Table: band gap and formation energy of crystals of 5 elements

Below: band gap and formation energy for 13 crystals of 5 elements, as calculated with PBEsol in VASP 6.6.1. The mean atomic mass in the table was not calculated in these runs. It follows from the formula.

| crystal | band gap (eV) | formation energy (eV/atom) | mean atomic mass (u) |
|---|---|---|---|
| BaCaZrHfO6 (Pmmm) | 3.331 | -3.3624 | 54.3 |
| BaLaPbPO6 (F-43m) | 2.794 | -2.4564 | 61.0 |
| Zn3CdTeSe2S (Cm) | 0.793 | -0.5696 | 78.3 |
| MgZn3Cd4Te5Se3 (Pm) | 0.633 | -0.5127 | 96.6 |
| AlGaCu2Te2Se2 (C2) | 0.413 | -0.3761 | 79.6 |
| Cd10Hg2Te10SeS (P1) | 0.257 | -0.3559 | 121.3 |
| HfTiMo2CN3 (P3m1) | 0.000 | -0.8443 | 59.0 |
| TiRuMo2CN (Pmm2) | 0.000 | -0.4070 | 61.1 |
| TaW2MoSi6Ge2 (I4mm) | 0.000 | -0.3959 | 79.9 |
| NaEuHfWO6 (F-43m) | 0.000 | -2.7895 | 63.3 |
| ZnCd4HgTe4Se2 (P3m1) | 0.000 | -0.3650 | 115.3 |
| TaNb3Ge4Bi2Sb2 (I4mm) | 0.000 | -0.2607 | 117.6 |
| In2CdSnAs3P (P1) | 0.000 | -0.1290 | 89.6 |

The formation energy was highest for In2CdSnAs3P (-0.1290 eV/atom) and lowest for BaCaZrHfO6 (-3.3624 eV/atom). A higher formation energy tended to go with a higher mean atomic mass in this table. AlGaCu2Te2Se2 and MgZn3Cd4Te5Se3 were one exception. Although AlGaCu2Te2Se2 had the higher formation energy (-0.3761 eV/atom, against -0.5127 eV/atom for MgZn3Cd4Te5Se3), its mean atomic mass of 79.6 u was lower than the 96.6 u of MgZn3Cd4Te5Se3. For HfTiMo2CN3 and NaEuHfWO6 the tendency did not hold either. The formation energy was -0.8443 eV/atom for HfTiMo2CN3 and -2.7895 eV/atom for NaEuHfWO6, so the formation energy of HfTiMo2CN3 was higher. The mean atomic mass was 59.0 u for HfTiMo2CN3 and 63.3 u for NaEuHfWO6, so the mean atomic mass of HfTiMo2CN3 was lower. For the 3 crystals that contain oxygen, the mean formation energy came to -2.8694 eV/atom. For the remaining crystals it came to -0.4216 eV/atom.